I calculated the distance to the site's neighbours, change in volume per atom and maximum gap near the Fermi level of 10 point defects in crystals that contain gallium with PBEsol, using the unnamed plane-wave code, and the values are collected below.

| crystal | crystal structure | defect | mean distance to neighbours (Å) | change in volume (%) | max. gap near the Fermi level (eV) |
|---|---|---|---|---|---|
| Ga2O3 | C2/m | Zr-doped, cell of 30 atoms | 1.96 | 4.3 | 2.160 |
| AlGa3O6 | R3 | Sn-doped, cell of 40 atoms | 2.13 | 3.0 | 2.793 |
| Al2GaN3 | P3m1 | 16.7% C | 2.01 | 2.8 | 1.453 |
| GaAlN2 | R3m | 8.33% Sn | 2.08 | 1.7 | 1.886 |
| AlGaInP3 | C2 | Sn-doped, cell of 36 atoms | 2.54 | 1.7 | 1.263 |
| Al2Ga3As5 | R3m | Sb-doped, cell of 40 atoms | 2.58 | 1.2 | 0.680 |
| Al3Ga2As5 | R3m | Ge-doped, cell of 30 atoms | 2.50 | 0.9 | 0.423 |
| TaGa2SbO8 | Cmmm | Ge-doped, cell of 48 atoms | 1.93 | 0.2 | 1.504 |
| Ga2TeSe2 | I4_1md | Ge-doped, cell of 40 atoms | 2.60 | 0.1 | 0.684 |
| ZnAlGaO4 | Imma | Li-doped, cell of 28 atoms | 1.97 | -0.5 | 3.466 |

In general, where the maximum gap near the Fermi level is larger, the distance to the site's neighbours tends to be smaller. One exception is Sn-doped AlGa3O6: its maximum gap near the Fermi level is larger than that of Ge-doped TaGa2SbO8 (2.793 eV against 1.504 eV), yet its distance to the site's neighbours is larger (2.13 Å against 1.93 Å). The 4 crystals that contain oxygen have a mean distance to the site's neighbours of 2.00 Å, the others one of 2.38 Å. The distance to the site's neighbours ranges from 1.93 Å for Ge-doped TaGa2SbO8 to 2.60 Å for Ge-doped Ga2TeSe2.